## Table of density, volume per atom and formation energy for crystals that contain silicon

For 9 crystals that contain silicon, the density, volume per atom and formation energy were calculated with PBE, using CP2K 2026.2, and the results are collected in the following table. Unlike the other columns, the mean atomic mass is not calculated but taken from the formula.

```json
[
  {"crystal": "Li6WSiO8 (Pm)", "mean atomic mass (u)": 24, "density (g/cm³)": 3.595, "volume per atom (Å³)": 11.0, "formation energy (eV/atom)": -2.35},
  {"crystal": "Si7Ge2C (R3m)", "mean atomic mass (u)": 35, "density (g/cm³)": 3.098, "volume per atom (Å³)": 19.0, "formation energy (eV/atom)": 0.21},
  {"crystal": "NiPd2Si6 (Immm)", "mean atomic mass (u)": 49, "density (g/cm³)": 5.257, "volume per atom (Å³)": 15.4, "formation energy (eV/atom)": -0.23},
  {"crystal": "CaGaSi3 (Fmm2)", "mean atomic mass (u)": 39, "density (g/cm³)": 3.308, "volume per atom (Å³)": 19.5, "formation energy (eV/atom)": -0.11},
  {"crystal": "Si15C (Amm2)", "mean atomic mass (u)": 27, "density (g/cm³)": 2.375, "volume per atom (Å³)": 18.9, "formation energy (eV/atom)": 0.09},
  {"crystal": "PdPt3SiGe3 (Pm)", "mean atomic mass (u)": 117, "density (g/cm³)": 11.741, "volume per atom (Å³)": 16.6, "formation energy (eV/atom)": -0.48},
  {"crystal": "Co4Si3Ge (R3)", "mean atomic mass (u)": 49, "density (g/cm³)": 7.235, "volume per atom (Å³)": 11.3, "formation energy (eV/atom)": -0.38},
  {"crystal": "Ag2SiPbS4 (C2/m)", "mean atomic mass (u)": 72, "density (g/cm³)": 5.417, "volume per atom (Å³)": 22.2, "formation energy (eV/atom)": -0.20},
  {"crystal": "Si11Pb (Cm)", "mean atomic mass (u)": 43, "density (g/cm³)": 3.266, "volume per atom (Å³)": 21.9, "formation energy (eV/atom)": 0.12}
]
```

PdPt3SiGe3 shows the highest density in the table (11.741 g/cm³), while the lowest belongs to Si15C (2.375 g/cm³). On the whole, the crystals with the higher mean atomic mass are also those with the higher density. Compare Si7Ge2C with Li6WSiO8. The mean atomic mass is higher for Si7Ge2C (35 u, against 24 u), while the density of Si7Ge2C is lower (3.098 g/cm³, against 3.595 g/cm³). The volume per atom of Si7Ge2C is 19.0 Å³, whereas that of Li6WSiO8 is 11.0 Å³. This difference outweighs the heavier atoms of Si7Ge2C and makes it the less dense crystal. The 3 crystals that contain germanium have a mean density of 7.358 g/cm³, while the others have one of 3.870 g/cm³. Volumes calculated with PBE are usually slightly larger than measured ones, so the densities come out slightly too low.